Density and c-axis phonon-limited resistivity at 300 K of crystals of space group P4/mmm: calculated values

I ran r2SCAN calculations in the unnamed plane-wave code for 10 crystals of space group P4/mmm, and the table gives their density and c-axis phonon-limited resistivity at 300 K.

```
crystal   density (g/cm³)  c-axis phonon-limited resistivity at 300 K (μΩ cm)
Zr2TiIn              6.70                                               78.82
CuRu3               11.59                                               35.33
TaAl6Cu              5.54                                               30.01
TiGa                 6.32                                               26.99
ZrNbC2               7.15                                               19.96
TiTa2Mo3            11.81                                               16.05
MgNbPt2             13.31                                                8.10
TaAl2Cu              8.44                                                6.70
LiMg                 1.29                                                6.22
Al3Co2Ru             6.92                                                5.67
```

In this set, MgNbPt2 has the highest density and LiMg the lowest density, with values of 13.31 g/cm³ and 1.29 g/cm³. Knowing the density of a crystal in this set says little about its c-axis phonon-limited resistivity at 300 K.